**Density of states near the Fermi level and Fermi velocity calculated for crystals that contain nickel**

The values in the table were obtained from WC calculations in Quantum ESPRESSO and cover the density of states near the Fermi level and Fermi velocity of 11 crystals that contain nickel. The calculations started from crystal structures that had been relaxed with PBE. The mean atomic mass in the table was not a result of the calculations but followed from the formula of each crystal.

```
crystal      structure  DOS within 0.2 eV of the Fermi level (states/eV per atom)  mean atomic mass (u)  mean Fermi velocity (×10⁵ m/s)
Al2NiCu           P4mm                                                        0.3                    44                             6.8
TiAlNiCu          P4mm                                                        0.8                    49                             3.5
NiSiGe    half-Heusler                                                        0.3                    53                             7.7
Al2NiRh         P4/mmm                                                        0.5                    54                             5.0
AlNiCuW           P4mm                                                        0.5                    83                             4.4
FeNi2Pt           P4mm                                                        1.2                    92                             2.9
Ni3Pt       Cu3Au type                                                        1.6                    93                             2.6
NiIrSi    half-Heusler                                                        0.9                    93                             3.5
NiPtSi    half-Heusler                                                        0.6                    94                             6.5
NiPt            P4/mmm                                                        1.5                   127                             3.1
NiBi         NiAs type                                                        0.7                   134                             5.9
```

- A higher Fermi velocity tended to go with a lower density of states near the Fermi level in this set.
- NiBi did not follow this tendency. Its Fermi velocity was higher than that of AlNiCuW (5.9 ×10⁵ m/s against 4.4 ×10⁵ m/s), yet its density of states near the Fermi level was higher, at 0.7 states/eV per atom against 0.5 states/eV per atom.
- Among the crystals in the table, 4 contain platinum. Their mean density of states near the Fermi level came to 1.2 states/eV per atom, while the remaining crystals averaged 0.6 states/eV per atom.